# Table of volume per atom and maximum atomic spin moment for crystals that contain chromium

The table lists the volume per atom and maximum atomic spin moment of 11 crystals that contain chromium, calculated with PBE+U in VASP 6.6.1.

```
crystal              volume per atom (Å³)  max. spin moment of an atom (μB)
Na2Li6CrO6 (P6_3cm)                  11.0                              1.96
K2Cr4O9 (P4_2/m)                     16.1                              2.13
ScCr3CuO8 (P6_3mc)                   11.1                              2.62
Sr2CrReO6 (Fm-3m)                    12.4                              2.73
Cs2Cr3AgF12 (R-3m)                   17.2                              2.90
Cs3Cr2F9 (P6_3/mmc)                  19.7                              2.90
Cr4B6O15 (P1)                        11.2                              2.92
CrAgSnO4 (Imma)                      13.2                              3.00
CrCu2OF4 (Cmcm)                      13.3                              3.00
CrIr3O6 (Cmmm)                       11.7                              3.75
MnZn2Cr2O8 (P2_1/c)                  14.2                              4.56
```

The maximum atomic spin moment ranges from 1.96 μB for Na2Li6CrO6 up to 4.56 μB for MnZn2Cr2O8. These results do not tie the maximum atomic spin moment to the volume per atom in any consistent way.

Whether all of these crystals can be made lies outside what these calculations show, and some of them exist only on paper.